Crystals that contain rhodium: calculated longitudinal speed of sound, elastic constant C44 and elastic constant C12

For 8 crystals that contain rhodium, the table reports longitudinal speed of sound, elastic constant C44 and elastic constant C12. All entries come from MACE-MPA-0 calculations run in MACE 0.3.16.

| crystal | structure | longitudinal speed of sound (km/s) | C44 (GPa) | C12 (GPa) |
|---|---|---|---|---|
| PdRh2O4 | spinel | 5.0 | 22.92 | 160.9 |
| Fe2PdRh | P4/mmm | 5.1 | 95.64 | 58.3 |
| Ti5Al6Rh | P4/mmm | 7.1 | 115.60 | 51.6 |
| V7Rh | Im-3m | 6.3 | 50.61 | 151.3 |
| YRh | CsCl type | 4.5 | 36.86 | 79.2 |
| Al6Ni5Rh | P4/mmm | 6.7 | 113.33 | 148.5 |
| NiRh2 | I4/mmm | 6.0 | 143.53 | 125.1 |
| VRh3 | Cu3Au type | 6.5 | 175.91 | 185.7 |

Among all entries, VRh3 shows the highest elastic constant C44 (175.91 GPa) and PdRh2O4 the lowest (22.92 GPa). In general, a higher longitudinal speed of sound goes with a higher elastic constant C44 in this table. For Ti5Al6Rh (longitudinal speed of sound 7.1 km/s, elastic constant C44 115.60 GPa) and VRh3 (longitudinal speed of sound 6.5 km/s, elastic constant C44 175.91 GPa), the tendency fails: the higher longitudinal speed of sound belongs to Ti5Al6Rh, yet its elastic constant C44 is lower. For PdRh2O4 and Fe2PdRh, the longitudinal speed of sound hardly differs (5.0 km/s against 5.1 km/s), while the elastic constant C44 does (22.92 GPa against 95.64 GPa).